Bulk modulus, density and Debye temperature of crystals of three elements from calculation

Below are 11 crystals of three elements. Their bulk modulus, density and Debye temperature come from PET-OMat-S calculations carried out in UPET.

\begin{tabular}{lrrrr}
\hline
crystal & structure & bulk modulus (GPa) & density (g/cm³) & elastic Debye temperature (K) \\
\hline
Ni2Cu2Rh & I4/mmm & 181 & 9.66 & 377.72 \\
VMo7C4 & P3m1 & 246 & 8.61 & 563.07 \\
Mn3Ni3Ge2 & Amm2 & 93 & 8.54 & 384.85 \\
ThCr2Si2 & I4/mmm & 126 & 7.57 & 364.97 \\
NiAgSn8 & C222 & 45 & 7.38 & 148.06 \\
Cu3TeSe & Pm & 67 & 7.16 & 162.97 \\
CdCuO2 & P-4m2 & 107 & 6.96 & 301.45 \\
ZrVN2 & P4/mmm & 240 & 6.57 & 680.31 \\
Ag2GeTe3 & Cmc2\_1 & 39 & 5.75 & 150.06 \\
GaAgTe2 & P-4m2 & 40 & 5.65 & 176.40 \\
Zn5HgS6 & Pm & 65 & 4.70 & 302.71 \\
\hline
\end{tabular}

The Debye temperature and the bulk modulus tend to rise together: a higher Debye temperature usually means a higher bulk modulus. For Mn3Ni3Ge2 and ThCr2Si2, the Debye temperature is 384.85 K and 364.97 K, and the bulk modulus is 93 GPa and 126 GPa. Here the crystal with the higher Debye temperature has the lower bulk modulus, against the tendency.